In VASP, with PBE+D3(BJ), the layer spacing, mean nearest-neighbour distance and density of states near the Fermi level were calculated for 7 sheets that contain tellurium, and the table reports the results.

| crystal | form | layer spacing (Å) | mean nearest-neighbour distance (Å) | DOS within 0.2 eV of the Fermi level (states/eV per atom) |
|---|---|---|---|---|
| HfSnTeSe3 | 2 layers | 6.3207 | 2.7179 | 0.22 |
| ReTeS | 2 layers | 6.6344 | 2.5049 | 0.81 |
| ScNbPTe2 | 3 layers | 9.6935 | 2.6576 | 0.70 |
| BeSiTeC | 3 layers | 6.2765 | 2.0189 | 0.18 |
| ZrTiTe2N | 3 layers | 9.8527 | 2.4762 | 0.41 |
| Pt2TeSe3 | 3 layers | 9.7551 | 2.5667 | 0.27 |
| ZrTeSe | turned 180°, Se over Zr | 6.4596 | 2.7527 | 0.26 |

The density of states near the Fermi level and the layer spacing tend to rise together: crystals with a higher density of states near the Fermi level mostly show a larger layer spacing. The tendency does not hold for ReTeS and ZrTiTe2N. Of the two, ReTeS has the higher density of states near the Fermi level (0.81 states/eV per atom against 0.41 states/eV per atom), while its layer spacing is smaller: 6.6344 Å against 9.8527 Å. At 9.8527 Å, the layer spacing of ZrTiTe2N is the largest in the set. That of BeSiTeC, 6.2765 Å, is the smallest.